Calculated in-plane Young's modulus and ionisation energy of single layers

The table lists the in-plane Young's modulus and ionisation energy of 8 single layers, calculated with PBEsol in the unnamed plane-wave code.

\begin{tabular}{lrr}
\hline
crystal & in-plane Young's modulus (N/m) & ionisation energy (eV) \\
\hline
BaIF & 38.68 & 6.8 \\
ZrHf2Se4S2 & 70.60 & 5.7 \\
AlHO2 & 174.84 & 5.7 \\
SnS2 & 70.22 & 6.8 \\
Sn2BrN & 56.18 & 5.2 \\
Sc2Te3 & 66.25 & 5.2 \\
Sb2Te3 & 58.69 & 5.0 \\
ZrHfSnSe6 & 52.04 & 5.7 \\
\hline
\end{tabular}

Of these, AlHO2 has the highest in-plane Young's modulus (174.84 N/m) and BaIF the lowest in-plane Young's modulus (38.68 N/m). Here the in-plane Young's modulus does not follow the ionisation energy in any clear pattern.